The table lists the mean nearest-neighbour distance, minimum optical phonon frequency, maximum zone-centre phonon frequency without LO shift and Fermi velocity of 16 crystals that contain gold. All values were calculated with PBEsol in VASP.

```
crystal      structure  mean nearest-neighbour distance (Å)  min. optical phonon at Γ (cm⁻¹)  max. phonon at Γ, no LO shift (cm⁻¹)  mean Fermi velocity (×10⁵ m/s)
YAu3        Cu3Au type                                3.023                             61.2                                   151                            6.98
YTlAu2         Heusler                                3.013                             70.0                                   132                            8.74
HfInAu2        Heusler                                2.895                             86.1                                   129                            7.96
GaAu3       Cu3Au type                                2.871                             42.9                                   141                            9.05
AuSbTe2            R3m                                2.870                             76.4                                   137                            8.72
TlAuTe2          I-4m2                                2.862                             40.4                                   139                            6.50
ZnAu3       Cu3Au type                                2.843                             69.7                                   153                            9.73
CdAuSb    half-Heusler                                2.838                            100.6                                   113                            9.16
Ag2AuGe          F-43m                                2.809                             91.8                                   140                           10.58
NiAu2Sn        Heusler                                2.777                             91.8                                   146                            6.13
InAuGe    half-Heusler                                2.769                             48.3                                   140                            9.13
Cu2AuSn          F-43m                                2.732                             95.3                                   152                           10.99
InAuPtSn          P3m1                                2.725                             72.6                                   185                            8.83
MgZn2Au        Heusler                                2.720                            112.5                                   250                           13.94
LiAlAu2        Heusler                                2.686                             83.8                                   381                           12.94
Cu2Au        CdI2 type                                2.550                             74.2                                   236                           10.45
```

MgZn2Au shows the highest Fermi velocity in the table, with 13.94 ×10⁵ m/s. NiAu2Sn lies at the other end, with 6.13 ×10⁵ m/s. Where the Fermi velocity is higher, the mean nearest-neighbour distance is usually smaller. The trend does not hold for GaAu3 relative to NiAu2Sn. The Fermi velocity is higher for GaAu3 (9.05 ×10⁵ m/s) than for NiAu2Sn (6.13 ×10⁵ m/s). The mean nearest-neighbour distance of GaAu3 (2.871 Å) is nonetheless larger than that of NiAu2Sn (2.777 Å).